Ionisation energy, electron affinity and band gap for films that contain barium

For 8 films that contain barium, the ionisation energy, electron affinity and band gap below were calculated with HSE06 using VASP. The crystal structures were relaxed beforehand with r2SCAN.

```
crystal        crystal structure    film  ionisation energy (eV)  electron affinity (eV)  band gap (eV)
Ba2Si(111)          antifluorite   4.6 Å                     2.3                     1.8            0.4
BaSrO2(11-20)              P-6m2   7.3 Å                     2.7                     1.0            1.7
BaAlGeF(101)              P4/nmm   3.9 Å                     3.6                     2.3            1.3
BaAgBi(11-20)           P6_3/mmc   9.8 Å                     3.8                     2.9            0.9
BaAgAs(11-20)           P6_3/mmc   6.8 Å                     3.9                     3.4            0.5
BaCdPF(100)               P4/nmm   6.6 Å                     4.1                     2.6            1.5
BaCeO3(001)                 Pnma  12.4 Å                     6.1                     2.0            4.0
BaNiF4(010)               Cmc2_1  21.6 Å                     8.2                     2.8            5.4
```

Crystals with a higher ionisation energy mostly have a larger band gap. The tendency fails for BaAgAs(11-20) compared with BaSrO2(11-20): ionisation energy 3.9 eV against 2.7 eV, yet band gap 0.5 eV against 1.7 eV, so its band gap is smaller despite its higher ionisation energy. The highest ionisation energy belongs to BaNiF4(010) (8.2 eV), the lowest ionisation energy to Ba2Si(111) (2.3 eV).